### Electron affinity and band gap for a set of films with (110) faces that contain germanium

Each of the 10 films with (110) faces that contain germanium in the table was calculated with PBE using CP2K, and the columns give their electron affinity and band gap.

| crystal | crystal structure | film | electron affinity (eV) | band gap (eV) |
|---|---|---|---|---|
| GeSiC2(110) | I-42d | 9.5 Å, H-capped | 2.6 | 2.22 |
| Ge5Sn(110) | C2/m | 7.9 Å, H-capped | 3.6 | 1.30 |
| ZrGeTe4(110) | Cmc2_1 | 3.8 Å | 3.8 | 1.16 |
| Ge(110) | diamond | 8.0 Å, H-capped | 3.7 | 0.81 |
| Si3GeC2(110) | C222_1 | 13.7 Å | 4.1 | 0.71 |
| Ge6Sb2N4O3(110) | – | 9 Å, Sb at the surface | 4.3 | 0.44 |
| SiGe7(110) | C2/m | 13.0 Å, H-capped | 3.6 | 0.37 |
| ZnGeP2(110) | I-42d | 5.8 Å | 5.2 | 0.36 |
| Ge6As2N4O3(110) | – | 9 Å, As at the surface | 4.9 | 0.35 |
| GePb(110) | zinc blende | 4.6 Å | 4.1 | 0.34 |

On the whole, the electron affinity is smaller where the band gap is larger. The trend does not hold for ZrGeTe4(110) and SiGe7(110). With 1.16 eV, ZrGeTe4(110) has the larger band gap (against 0.37 eV for SiGe7(110)), but its electron affinity is larger: 3.8 eV against 3.6 eV. Another case of this kind is ZnGeP2(110) compared with GePb(110). Although the band gap of ZnGeP2(110) (0.36 eV) is larger than that of GePb(110) (0.34 eV), the electron affinity of ZnGeP2(110) (5.2 eV) is larger than that of GePb(110) (4.1 eV). Of the crystals listed, GeSiC2(110) has the largest band gap, 2.22 eV, and GePb(110) the smallest, 0.34 eV.